### Crystals that contain carbon compared by band gaps

For 12 crystals that contain carbon, the band gaps were calculated with HSEsol in VASP, and the results are collected below. The geometries were taken from an earlier relaxation with PBEsol, a method different from the one used here. The mean atomic mass listed here follows from the formula and is not an outcome of the calculations.

```
crystal	structure	band gap (eV)	mean atomic mass (u)
SrC2S2N2	C2/c	4.852	29.11
MnCN2	P-6m2	2.508	23.74
Al6SeC3S2	P31m	2.472	28.42
Ge3C5	P-43m	1.983	34.74
Si3SnC4	P3m1	1.874	31.38
CsSc2AsC	P4mm	1.603	61.95
Al2CS	R3m	1.591	24.51
K2PtC2	P-3m1	1.500	59.46
CsLuScAsC	P4mm	1.309	87.95
SiPbC2	P3m1	1.217	64.83
GeC	R-3m	1.071	42.32
SrMnCO2	Pmmm	0.000	37.31
```

The mean atomic mass and the band gap largely run against each other: a higher mean atomic mass usually comes with a smaller band gap. Not every pair fits, however. Compared with Al2CS, Ge3C5 has the higher mean atomic mass, 34.74 u against 24.51 u, and still its band gap of 1.983 eV is larger than the 1.591 eV of Al2CS. Another counterexample follows from comparing CsSc2AsC with SrMnCO2. Although the mean atomic mass of CsSc2AsC is higher (61.95 u against 37.31 u), the band gap of CsSc2AsC is larger, with 1.603 eV compared with 0.000 eV for SrMnCO2. Of the crystals in the table, SrC2S2N2 has the largest band gap, at 4.852 eV, while SrMnCO2 has the smallest, at 0.000 eV. A mean band gap of 2.972 eV belongs to the 3 crystals that contain sulfur, and one of 1.452 eV to all the others.